This log entry collects the density of states near the Fermi level, change in volume per atom and distance to the site's neighbours of 7 point defects in crystals that contain mercury, calculated at the r2SCAN level in VASP.

| crystal | crystal structure | defect | DOS within 0.4 eV of the Fermi level (states/eV per atom) | change in volume (%) | mean distance to neighbours (Å) |
|---|---|---|---|---|---|
| TaHg3 | Cu3Au type | 4.17% Pb | 0.3 | 0.73 | 3.083 |
| LiHg | CsCl type | Zr-doped, cell of 32 atoms | 0.4 | 2.11 | 2.939 |
| NaHg | Cmcm | 25% Cd | 0.4 | −3.88 | 3.369 |
| HgPt3 | Cu3Au type | Ga-doped, cell of 32 atoms | 0.8 | −1.05 | 2.779 |
| HgPd | P4/mmm | Ga-doped, cell of 32 atoms | 0.3 | −0.88 | 2.846 |
| Hg4Pt | Im-3m | 25% Mg | 0.2 | −3.25 | 2.624 |
| CaHg | CsCl type | Ag-doped, cell of 32 atoms | 0.6 | −0.37 | 3.247 |

At the top of the range sits Zr-doped LiHg, with a change in volume per atom of 2.11 %. NaHg with 25% Cd is at the bottom with −3.88 %. Across these crystals, change in volume per atom and distance to the site's neighbours do not follow each other in any evident way.